Here we have 16 crystals that contain nitrogen. For each one the table gives the bulk modulus and volume per atom. These are calculated values, from MACE-MPA-0 runs in MACE 0.3.16.

| crystal | structure | bulk modulus (GPa) | volume per atom (Å³) |
|---|---|---|---|
| Nb4CS2N | P-3m1 | 167 | 13.5 |
| Hf3Sn3N8 | R-3m | 161 | 13.5 |
| LaZrN2 | R-3m | 186 | 14.7 |
| Ti6CN5 | C2/m | 266 | 9.6 |
| Sc5InN6 | P-6m2 | 157 | 13.6 |
| ZrTi2N3 | C2/m | 237 | 10.6 |
| YScAlInN4 | Cm | 153 | 12.4 |
| ZrNbCrN3 | P3m1 | 257 | 10.5 |
| Ti2W2C3N | Fmm2 | 331 | 10.3 |
| Y2Sc4AlInN8 | P-1 | 176 | 12.2 |
| CaMgZnN2 | P2/c | 111 | 12.9 |
| Ge3Sn3N8 | R-3m | 180 | 11.8 |
| La2Sc8AlInN12 | C2/m | 167 | 12.6 |
| Hf6NbVN8 | P2/m | 262 | 11.3 |
| HfMoN2 | P-3m1 | 260 | 11.3 |
| HfTi3N4 | Pm-3m | 260 | 10.2 |

- Which crystal has the highest bulk modulus? It is Ti2W2C3N, at 331 GPa. The lowest belongs to CaMgZnN2, at 111 GPa.
- The volume per atom and the bulk modulus tend to move in opposite directions in this table. A crystal with a larger volume per atom will most often have a lower bulk modulus. A few may break the pattern.
- Not every pair follows the trend. For LaZrN2 the volume per atom is 14.7 Å³ and the bulk modulus is 186 GPa. For YScAlInN4 they are 12.4 Å³ and 153 GPa. So LaZrN2 has the larger volume per atom, but its bulk modulus is higher.
- Compare two groups. Group one: the 4 crystals that contain titanium, with a mean bulk modulus of 274 GPa. Group two: the rest, with 186 GPa.